**Calculated change in volume per atom, distance to the site's neighbours and maximum gap near the Fermi level for point defects in crystals that contain lead**

Below are the change in volume per atom, distance to the site's neighbours and maximum gap near the Fermi level of 6 point defects in crystals that contain lead, each calculated with rev-vdW-DF2 using CP2K.

<table>
<tr><th>crystal</th><th>crystal structure</th><th>defect</th><th>change in volume (%)</th><th>mean distance to neighbours (Å)</th><th>max. gap near the Fermi level (eV)</th></tr>
<tr><td>Pb5Se4S</td><td>Immm</td><td>12.5% P</td><td>-1.983</td><td>2.98</td><td>0.23</td></tr>
<tr><td>Pb3TeSeS</td><td>P3m1</td><td>Bi-doped, cell of 24 atoms</td><td>-0.394</td><td>3.24</td><td>0.20</td></tr>
<tr><td>SnPbTeSe</td><td>R3m</td><td>14.3% Cl</td><td>1.581</td><td>3.24</td><td>0.39</td></tr>
<tr><td>PbS</td><td>rock salt</td><td>Br-doped, cell of 32 atoms</td><td>1.519</td><td>3.19</td><td>0.31</td></tr>
<tr><td>PbTe</td><td>rock salt</td><td>Na-doped, cell of 32 atoms</td><td>-1.225</td><td>3.28</td><td>0.59</td></tr>
<tr><td>Pb3SeS2</td><td>I4/mmm</td><td>P-doped, cell of 30 atoms</td><td>-0.629</td><td>2.95</td><td>0.43</td></tr>
</table>

Across this table, knowing the distance to the site's neighbours says little about the change in volume per atom.